# Calculated longitudinal speed of sound and volume per atom of crystals of the CsCl type

For 10 crystals of the CsCl type, the longitudinal speed of sound and volume per atom were calculated in Quantum ESPRESSO at the PBEsol level and are listed below.

```
crystal,longitudinal speed of sound (km/s),volume per atom (Å³)
ScIr,4.60,16.2
CaHg,3.09,25.7
HfRu,5.02,16.5
TiFe,7.07,12.4
TaV,4.63,15.3
SrCd,3.14,31.4
CrMo,6.88,13.3
BaZn,3.10,31.4
FeSi,7.89,10.2
CsI,2.23,45.7
```

Longitudinal speed of sound and volume per atom tend to move in opposite directions here, with some exceptions. Compare SrCd with CaHg. The longitudinal speed of sound of SrCd is higher (3.14 km/s against 3.09 km/s), yet its volume per atom (31.4 Å³) is larger than that of CaHg (25.7 Å³). Of all entries, FeSi has the highest longitudinal speed of sound at 7.89 km/s, while CsI has the lowest at 2.23 km/s.